**Computed values of outward shift of the neighbours and maximum shift of a host atom for point defects in crystals that contain tungsten**

For 10 point defects in crystals that contain tungsten, the outward shift of the neighbours and maximum shift of a host atom given below were calculated with rev-vdW-DF2, using VASP 6.6.1.

| crystal | crystal structure | defect | mean outward shift of neighbours (Å) | max. shift of a host atom (Å) |
|---|---|---|---|---|
| WTeSe | P-6m2 | W-on-Te antisite, −0.5% biaxial strain in the (0001) plane, cell of 24 atoms | -0.24 | 0.26 |
| WMoTe2S2 | P3m1 | Mo-on-Te antisite (next to 3 Mo), cell of 24 atoms | -0.07 | 0.10 |
| WMo3Se8 | Pmm2 | Se vacancy (site 2 of 4), cell of 23 atoms | -0.05 | 0.05 |
| WMoS4 | P-6m2 | Mo-on-S antisite (next to 3 Mo), cell of 24 atoms | -0.04 | 0.07 |
| WSe2 | P6_3/mmc | W vacancy, cell of 23 atoms | -0.03 | 0.06 |
| W3MoSe3S5 | Pm | S-on-Se antisite (next to 3 W), cell of 24 atoms | -0.02 | 0.03 |
| WMoTe4 | Pmma | Mo-on-W antisite, cell of 24 atoms | 0.00 | 0.00 |
| W2TeSeS2 | P3m1 | W vacancy (next to 3 S and 3 Se), cell of 23 atoms | 0.00 | 0.13 |
| NbWS4 | Pmma | W vacancy, cell of 23 atoms | 0.12 | 0.64 |
| HfWTe2S2 | P-6m2 | S vacancy, cell of 23 atoms | 0.27 | 0.96 |

In this table the outward shift of the neighbours and the maximum shift of a host atom show no clear relation. The mean maximum shift of a host atom is 0.05 Å for the 5 crystals that contain molybdenum and 0.41 Å for the rest.